The volume per atom and maximum atomic spin moment of crystals that contain molybdenum

Below you will find 9 crystals that contain molybdenum, each with its volume per atom and maximum atomic spin moment. These numbers were calculated, not measured: the method is PBE, and the program is the unnamed code. Volumes from PBE tend to be a little larger than measured ones, which makes the densities a little too low.

```
crystal      structure  volume per atom (Å³)  max. spin moment of an atom (μB)
NbCo4Mo          F-43m                 12.43                              0.67
TiCrMo2B4         Amm2                  9.88                              0.39
Li2MoF6       P4_2/mnm                 11.71                              1.07
TaCo8NiMo2        Pmm2                 11.76                              0.41
Al2Fe3Mo3C2      P-4m2                 12.67                              1.72
Sr2NiMoO6         I4/m                 12.40                              1.56
IrMoO4            Cmmm                 11.18                              0.62
Li2CuWMoO8          P1                 11.29                              0.59
Cr2MoSn6          C222                 20.65                              2.94
```

Crystals with a larger maximum atomic spin moment mostly have a larger volume per atom as well. The trend is not followed by IrMoO4 and TaCo8NiMo2. The maximum atomic spin moment of IrMoO4 is larger (0.62 μB, against 0.41 μB for TaCo8NiMo2), while the volume per atom of IrMoO4, at 11.18 Å³, is smaller than the 11.76 Å³ of TaCo8NiMo2. The largest volume per atom belongs to Cr2MoSn6 (20.65 Å³), and the smallest to TiCrMo2B4 (9.88 Å³).